For 11 crystals that contain sulfur, the Young's modulus and band gap were calculated with PBE+D3(BJ) using CP2K, and the results are given below. The mean atomic mass requires no calculation beyond the formula itself.

```
crystal       structure  Young's modulus (GPa)  band gap (eV)  mean atomic mass (u)
LiAgS      half-Heusler                     52            0.6                 48.96
SnS2              Fd-3m                     68            1.0                 60.94
Zn2SeS              R3m                     78            1.4                 60.45
ZnHgS2           P6_3mc                     55            0.4                 82.52
Zn3SeS2           I-4m2                     81            1.7                 56.54
Cd3SeS2           I-4m2                     41            0.8                 80.05
SnSeS              Imma                     61            0.3                 76.58
Cd4TeSeS2            Pm                     37            0.3                 90.04
Zn4TeS3              Cm                     66            0.8                 60.66
ZnHgS2              R3m                     56            0.4                 82.52
AgS         zinc blende                      6            0.0                 69.97
```

In this table, Young's modulus and band gap tend to rise together. The tendency does not hold for SnSeS and Cd3SeS2. With 61 GPa against 41 GPa, SnSeS leads in Young's modulus, while its band gap of 0.3 eV is smaller than the 0.8 eV of Cd3SeS2. A mean Young's modulus of 67 GPa holds for the 5 crystals that contain zinc, and a mean of 44 GPa for all others.